Values of change in volume per atom, distance to the site's neighbours and gap between filled and empty levels obtained for germanium-doped crystals

Calculations with r2SCAN+rVV10 in the unnamed code gave the change in volume per atom, distance to the site's neighbours and gap between filled and empty levels of 6 germanium-doped crystals, which are collected in the table below.

| crystal | crystal structure | defect | change in volume (%) | mean distance to neighbours (Å) | gap between filled and empty levels (eV) |
|---|---|---|---|---|---|
| GaN | zinc blende | Ge-doped, cell of 54 atoms | 0.679 | 1.8924 | 0.00 |
| Ga3InN4 | P6_3mc | Ge-doped, cell of 32 atoms | 0.797 | 1.9069 | 0.00 |
| WTe2 | P6_3/mmc | Ge-doped, cell of 24 atoms | -0.128 | 2.4925 | 0.52 |
| Ga3In4AsP6 | Cm | Ge-doped, cell of 28 atoms | 0.828 | 2.5115 | 0.00 |
| CdSe | wurtzite | Ge-doped, cell of 36 atoms | 0.530 | 2.6943 | 0.69 |
| SnSb4Se7 | P-3m1 | Ge-doped, cell of 48 atoms | -0.308 | 2.8854 | 0.22 |

Crystals with a larger gap between filled and empty levels tended to have a smaller change in volume per atom. One exception was Ge-doped CdSe, whose gap between filled and empty levels of 0.69 eV was larger than the 0.22 eV of Ge-doped SnSb4Se7, while its change in volume per atom, 0.530 %, was larger than that of Ge-doped SnSb4Se7, -0.308 %. Splitting the table gave a mean gap between filled and empty levels of 0.00 eV for the 3 crystals that contain gallium and of 0.48 eV for the others.